For 8 crystals that contain barium, mean nearest-neighbour distance, effective hole mass and effective electron mass were calculated with PBE+D3 using SIESTA 5.4.2. The results are listed below.

| crystal | mean nearest-neighbour distance (Å) | hole mass (mₑ) | electron mass (mₑ) |
|---|---|---|---|
| BaS (rock salt) | 3.20 | 0.55 | 0.40 |
| BaBrF (P4/nmm) | 2.90 | 1.13 | 0.58 |
| BaClF (P4/nmm) | 2.83 | 1.73 | 0.63 |
| Ba5CdO6 (Pmmm) | 2.65 | 0.95 | 0.45 |
| BaCaBr2F2 (R3m) | 2.63 | 1.79 | 0.51 |
| Ba3In2S3O3 (Imm2) | 2.43 | 4.79 | 0.42 |
| BaO2 (I4/mmm) | 1.91 | 3.02 | 0.56 |
| BaSrO4 (P4/mmm) | 1.90 | 2.79 | 0.56 |

BaS has the largest mean nearest-neighbour distance, 3.20 Å, and BaSrO4 the smallest, 1.90 Å. Mean nearest-neighbour distance and effective hole mass tend to move in opposite directions: where mean nearest-neighbour distance is larger, effective hole mass is usually smaller. Compare Ba3In2S3O3 and BaSrO4: Ba3In2S3O3 has the larger mean nearest-neighbour distance (2.43 Å, 1.90 Å), yet its effective hole mass of 4.79 mₑ is larger than that of BaSrO4, 2.79 mₑ.